**Table of lattice parameter a and density for crystals with the fluorite structure**

Calculations with PBE in VASP 6.6.1 gave the lattice parameter a and density of the 11 crystals with the fluorite structure shown below.

| crystal | a (Å) | density (g/cm³) |
|---|---|---|
| ZnPt2 | 5.87 | 14.99 |
| AlIn2 | 6.83 | 5.35 |
| ScSi2 | 6.22 | 2.79 |
| CuRh2 | 5.69 | 9.69 |
| IrSe2 | 6.15 | 9.99 |
| GeSe2 | 6.64 | 5.23 |
| ReF2 | 5.28 | 10.11 |
| NaNb2 | 6.33 | 5.46 |
| SbSe2 | 6.90 | 5.65 |
| KSi2 | 6.98 | 1.86 |
| HfC2 | 5.31 | 8.97 |

No crystal in the table exceeds the lattice parameter a of KSi2, which is 6.98 Å. None falls below that of ReF2, which is 5.28 Å. Where the lattice parameter a is larger, the density is mostly lower. Compare SbSe2 and ScSi2. The lattice parameter a is larger for SbSe2 (6.90 Å) than for ScSi2 (6.22 Å), while the density is higher for SbSe2 (5.65 g/cm³) than for ScSi2 (2.79 g/cm³). Measured volumes are usually slightly smaller than those from PBE, so the calculated densities are slightly too low.